We calculate the surface energy and mean nearest-neighbour distance of 15 films with (10-10) faces with EAM, running LAMMPS 22 Jul 2025, and collect the results in this table.

\begin{tabular}{lrrrr}
\hline
crystal & crystal structure & film & surface energy (J/m²) & mean nearest-neighbour distance (Å) \\
\hline
Al2Cu(10-10) & P-3m1 & 12.3 Å & 1.28 & 2.65 \\
Re(10-10) & P6\_3/mmc & 9.6 Å & 2.38 & 2.71 \\
TiAl(10-10) & P-3m1 & 10.2 Å & 1.09 & 2.79 \\
Mg5Pb(10-10) & P-62m & 19.3 Å & 0.45 & 3.20 \\
Zr(10-10) & hcp & 13.8 Å & 1.54 & 3.15 \\
Cu2Ag(10-10) & P-3m1 & 9.3 Å & 1.10 & 2.54 \\
Ni(10-10) & hcp & 4.2 Å & 1.76 & 2.44 \\
Cu(10-10) & hcp & 10.9 Å & 1.25 & 2.53 \\
CoPt(10-10) & R-3m & 6.2 Å & 2.59 & 2.52 \\
NiPd(10-10) & R-3m & 4.7 Å & 1.70 & 2.49 \\
Mg(10-10) & hcp & 11.0 Å & 0.38 & 3.14 \\
AlAg(10-10) & R-3m & 5.9 Å & 1.11 & 2.77 \\
Ag(10-10) & P6\_3/mmc & 10.2 Å & 0.66 & 2.86 \\
AuPd(10-10) & R-3m & 4.1 Å & 1.38 & 2.69 \\
Al3Ni2(10-10) & P-3m1 & 10.5 Å & 1.95 & 2.42 \\
\hline
\end{tabular}

The mean nearest-neighbour distance and the surface energy tend to move in opposite directions: a larger mean nearest-neighbour distance usually comes with a lower surface energy. The tendency does not hold for Zr(10-10) and Cu2Ag(10-10). Although Zr(10-10) has a larger mean nearest-neighbour distance (3.15 Å, against 2.54 Å for Cu2Ag(10-10)), its surface energy of 1.54 J/m² is higher than the 1.10 J/m² of Cu2Ag(10-10). At 3.20 Å, the mean nearest-neighbour distance of Mg5Pb(10-10) is the largest in the table. Al3Ni2(10-10) sits at the other end with 2.42 Å.